Computed band gaps of selected crystals that contain cadmium

This table holds calculated band gaps for 13 crystals that contain cadmium. The calculations used HSE06@PBE as implemented in GPAW 26.7.0. Structures: relaxed with r2SCAN before these calculations. Unlike the other columns, the mean atomic mass follows directly from the formula.

<table>
<tr><th>crystal</th><th>structure</th><th>band gap (eV)</th><th>mean atomic mass (u)</th></tr>
<tr><td>Zn3Cd3TeS5</td><td>P3m1</td><td>1.01</td><td>68.4</td></tr>
<tr><td>MgCdSe2</td><td>P-6m2</td><td>1.04</td><td>73.7</td></tr>
<tr><td>CdPt3O6</td><td>Cmmm</td><td>1.13</td><td>79.4</td></tr>
<tr><td>ZnCd3Te2Se2</td><td>Cm</td><td>1.18</td><td>102.0</td></tr>
<tr><td>Cd4Te3Se</td><td>P-43m</td><td>1.24</td><td>113.9</td></tr>
<tr><td>CdHg5Se6</td><td>P1</td><td>1.39</td><td>132.4</td></tr>
<tr><td>Cd4SeS3</td><td>P-43m</td><td>1.76</td><td>78.1</td></tr>
<tr><td>Mg2Zn3Cd3O8</td><td>Pm</td><td>2.10</td><td>44.4</td></tr>
<tr><td>MgCdSi2P4</td><td>I-4</td><td>2.10</td><td>39.6</td></tr>
<tr><td>Mg2ZnCdTe4</td><td>Cm</td><td>2.18</td><td>92.1</td></tr>
<tr><td>CdBiS2Br</td><td>C2/m</td><td>2.56</td><td>93.1</td></tr>
<tr><td>RbCdBr3</td><td>P6_3mc</td><td>3.85</td><td>87.5</td></tr>
<tr><td>CdAl2O4</td><td>spinel</td><td>4.40</td><td>32.9</td></tr>
</table>

The band gap and the mean atomic mass show no consistent connection here. Zn3Cd3TeS5 sits at the bottom in band gap with 1.01 eV. CdAl2O4 sits at the top with 4.40 eV.